Below are the mean nearest-neighbour distances of 16 crystals of space group R3m. They come from PBEsol calculations in VASP. The column for mean atomic mass is derived from the formula rather than calculated.

| crystal | mean nearest-neighbour distance (Å) | mean atomic mass (u) |
|---|---|---|
| Bi7As | 2.94 | 192.2 |
| CdHg3Te4 | 2.82 | 153.1 |
| Zn2Hg6Te6SeS | 2.59 | 138.2 |
| GePb2C2 | 2.21 | 102.2 |
| Nb3AlRu8 | 2.64 | 92.9 |
| BiAs7 | 2.57 | 91.7 |
| Ge2TeSe | 2.75 | 88.0 |
| TaNbCo9W | 2.45 | 82.3 |
| In4BSb2P3 | 2.49 | 80.7 |
| In5AsP4 | 2.55 | 77.3 |
| AlGa4Sb3N2 | 2.25 | 69.9 |
| Sc2Hf3C4N | 2.28 | 68.7 |
| Ga2In3AsP4 | 2.44 | 68.3 |
| Al2SbP | 2.45 | 51.7 |
| Ge2SiN4 | 1.87 | 32.8 |
| VSi4C5 | 1.89 | 22.3 |

The mean atomic mass largely follows the mean nearest-neighbour distance. Crystals with a larger mean nearest-neighbour distance mostly show a higher mean atomic mass. An exception is In5AsP4. Its mean nearest-neighbour distance of 2.55 Å is larger than the 2.21 Å of GePb2C2. Its mean atomic mass of 77.3 u is lower than the 102.2 u of GePb2C2. The mean nearest-neighbour distance is largest for Bi7As, at 2.94 Å, and smallest for Ge2SiN4, at 1.87 Å.